Surface energy and mean nearest-neighbour distance of films with (11-20) faces

Values of surface energy and mean nearest-neighbour distance for 12 films with (11-20) faces. They were calculated in UPET 0.3.1 with PET-OMat-S.

```
crystal         crystal structure    film  surface energy (J/m²)  mean nearest-neighbour distance (Å)
ZrTaC2(11-20)                R-3m   4.8 Å                    3.2                               2.1947
NbVC2(11-20)                P-6m2   7.3 Å                    2.4                               2.0358
MgNiO2(11-20)                R-3m   8.9 Å                    2.1                               2.0439
VSiC2(11-20)                  R3m   4.6 Å                    2.1                               1.8409
ScAlN2(11-20)                 R3m   9.7 Å                    1.4                               1.9233
Al2CO(11-20)                P-6m2   6.9 Å                    1.3                               1.9323
InBPN(11-20)                  R3m   6.8 Å                    0.9                               1.7593
Cu2SnBi(11-20)              P-6m2   8.5 Å                    0.7                               2.6326
CrAuS2(11-20)                R-3m   3.6 Å                    0.4                               2.2804
Al2PN(11-20)                  R3m   3.5 Å                    0.4                               1.9366
AlBSbN(11-20)                 R3m  10.2 Å                    0.3                               1.8047
CdSiTeC(11-20)               P3m1   3.9 Å                    0.3                               2.0389
```

The largest mean nearest-neighbour distance is that of Cu2SnBi(11-20), at 2.6326 Å. The smallest mean nearest-neighbour distance is that of InBPN(11-20), at 1.7593 Å. There is no clear link between surface energy and mean nearest-neighbour distance here.